Crystals of two elements compared by band gaps

The values of band gaps in this table are calculated, not measured. They come from HSE03 runs in VASP for 10 crystals of two elements. The crystal structures had been relaxed with PBE+D3(BJ) before these calculations. The mean atomic mass needs no calculation. The formula fixes it.

| crystal | structure | band gap (eV) | mean atomic mass (u) |
|---|---|---|---|
| ZrCl4 | P2/c | 4.6 | 47 |
| ZrS2 | CdI2 type | 1.2 | 52 |
| WSe3 | P4/ncc | 0.6 | 105 |
| As2O3 | Pccn | 3.8 | 40 |
| Sb10Te3 | R-3m | 0.0 | 123 |
| SnSe2 | CdI2 type | 0.8 | 92 |
| MoSe2 | P6_3/mmc | 1.1 | 85 |
| WS2 | P6_3/mmc | 1.3 | 83 |
| WS3 | P4/nmm | 0.0 | 70 |
| Sb2S3 | C2/m | 1.2 | 68 |

A larger band gap usually goes with a lower mean atomic mass here. This is a tendency, not a strict rule. SnSe2 has a larger band gap than WS3, at 0.8 eV against 0.0 eV. Yet its mean atomic mass is higher, at 92 u against 70 u.